Table of effective electron mass, effective hole mass and minimum direct gap for crystals of four elements

Listed are 11 crystals of four elements with their effective electron mass, effective hole mass and minimum direct gap, as calculated in VASP with mBJ. These calculations used structures relaxed previously with PBEsol. Unlike the other columns, the mean atomic mass followed directly from the formula.

\begin{tabular}{lrrrrr}
\hline
crystal & structure & electron mass (mₑ) & hole mass (mₑ) & mean atomic mass (u) & minimum direct gap (eV) \\
\hline
ScAl6GaN8 & C2/m & 0.805 & 0.59 & 24.3 & 3.94 \\
ZnCdC2O6 & R-3 & 0.809 & 1.98 & 29.8 & 6.41 \\
MgZn2CdO4 & Pm & 0.362 & 1.22 & 41.4 & 2.53 \\
LaScNb2O8 & I-4 & 6.088 & 2.02 & 41.5 & 4.38 \\
YGaCu2O4 & P-3m1 & 0.571 & 4.90 & 43.7 & 1.95 \\
Mg3ZnSe2S2 & P3m1 & 0.320 & 0.84 & 45.0 & 3.55 \\
Hf2TiSiO8 & I-4m2 & 2.198 & 6.67 & 46.7 & 4.83 \\
Hf2SiGeO8 & Cmm2 & 0.779 & 2.42 & 48.8 & 4.72 \\
Al3InAs2P2 & Pmm2 & 0.335 & 0.35 & 50.9 & 2.06 \\
Lu2GaInO6 & P-3m1 & 0.389 & 1.23 & 63.0 & 2.83 \\
In4SbAs2P & P-42m & 0.047 & 0.11 & 95.2 & 0.46 \\
\hline
\end{tabular}

Of the crystals listed, ZnCdC2O6 had the largest minimum direct gap, 6.41 eV, and In4SbAs2P the smallest minimum direct gap, 0.46 eV. Where the minimum direct gap was larger, the effective electron mass was mostly larger too. Mg3ZnSe2S2 and YGaCu2O4 did not fit the tendency. Mg3ZnSe2S2 had the larger minimum direct gap, 3.55 eV against 1.95 eV, and still the smaller effective electron mass, 0.320 mₑ against 0.571 mₑ.